**Results for crystals with the antifluorite structure: formation energy and lattice parameter a**

Below are calculated values for 6 crystals with the antifluorite structure. The table gives the formation energy and lattice parameter a, computed with MS2 in GPAW.

| crystal | formation energy (eV/atom) | a (Å) |
|---|---|---|
| Cu2C | 1.0050 | 4.9306 |
| Mg2C | 0.2179 | 5.4109 |
| Al2Pt | −0.8282 | 5.9064 |
| Al2Au | −0.4436 | 6.0150 |
| Sn2C | 1.3699 | 6.2511 |
| Ca2C | 0.3521 | 6.2719 |

- Across these crystals, the lattice parameter a says little about the formation energy.
- Sn2C and Ca2C are close in lattice parameter a, at 6.2511 Å and 6.2719 Å. In formation energy they are far apart, at 1.3699 eV/atom and 0.3521 eV/atom.
- Sn2C has the highest formation energy in the table, 1.3699 eV/atom. Al2Pt has the lowest, −0.8282 eV/atom.